# Change in volume per atom and distance to the site's neighbours across a set of point defects in crystals that contain phosphorus

For 7 point defects in crystals that contain phosphorus, the change in volume per atom and distance to the site's neighbours were calculated with optB88-vdW using CP2K, and the results are collected in the following table.

```json
[
  {"crystal": "In3CuP2Te2", "crystal structure": "P-4m2", "defect": "Ge-doped, cell of 32 atoms", "change in volume (%)": 0.8, "mean distance to neighbours (Å)": 2.628},
  {"crystal": "Ga3In3Sb5P", "crystal structure": "Pm", "defect": "10% Si", "change in volume (%)": -2.3, "mean distance to neighbours (Å)": 2.594},
  {"crystal": "SrSnP", "crystal structure": "P4/nmm", "defect": "12.5% Sb", "change in volume (%)": 0.0, "mean distance to neighbours (Å)": 2.518},
  {"crystal": "GaIn5As4P2", "crystal structure": "Cm", "defect": "Al-doped, cell of 24 atoms", "change in volume (%)": -2.2, "mean distance to neighbours (Å)": 2.468},
  {"crystal": "KNi2Sb2P2", "crystal structure": "Immm", "defect": "12.5% Al", "change in volume (%)": 2.0, "mean distance to neighbours (Å)": 2.393},
  {"crystal": "SrCuP", "crystal structure": "P6_3/mmc", "defect": "12.5% Ni", "change in volume (%)": -0.7, "mean distance to neighbours (Å)": 2.324},
  {"crystal": "Al3Ga3PN5", "crystal structure": "P3m1", "defect": "Zn-doped, cell of 36 atoms", "change in volume (%)": 0.5, "mean distance to neighbours (Å)": 2.113}
]
```

Within this set, the change in volume per atom of a crystal gives little indication of its distance to the site's neighbours. The 3 crystals that contain indium have a mean distance to the site's neighbours of 2.563 Å, while the mean for the remaining crystals is 2.337 Å.